### Crystals with the spinel structure: calculated minimum direct gap and effective electron mass

The following table gives calculated values for the minimum direct gap and effective electron mass of 10 crystals with the spinel structure. The calculations were carried out in GPAW with r2SCAN. The mean atomic mass given in the table is not a result of the calculations. It follows directly from the chemical formula.

```
crystal   minimum direct gap (eV)  mean atomic mass (u)  electron mass (mₑ)
Ga2CdS4                       2.1                    54               0.293
MnGa2O4                       1.6                    37               0.282
MgAl2Se4                      2.3                    56               0.355
CaCo2O4                       1.8                    32               1.291
MgAl2O4                       6.2                    20               0.390
CaCo2Se4                      1.1                    68               0.479
MnAl2O4                       3.1                    25               0.383
Y2CdSe4                       1.1                    87               0.201
ZnAl2O4                       4.8                    26               0.370
CaY2Se4                       2.6                    76               0.507
```

Broadly speaking, the mean atomic mass decreases as the minimum direct gap increases in this set, so that a larger minimum direct gap generally means a lower mean atomic mass. Not every crystal fits this picture. For CaY2Se4 the minimum direct gap is 2.6 eV, which is larger than the 1.6 eV of MnGa2O4, but for MnGa2O4 the mean atomic mass is 37 u, and that of CaY2Se4, 76 u, is higher. One more exception can be observed. Here MgAl2Se4 shows a larger minimum direct gap than CaCo2O4, with 2.3 eV against 1.8 eV, while the mean atomic mass of MgAl2Se4 (56 u) is higher than that of CaCo2O4 (32 u). If we separate the 4 crystals that contain aluminium from the rest, we find an average minimum direct gap of 4.1 eV for this group and 1.7 eV for the remaining crystals.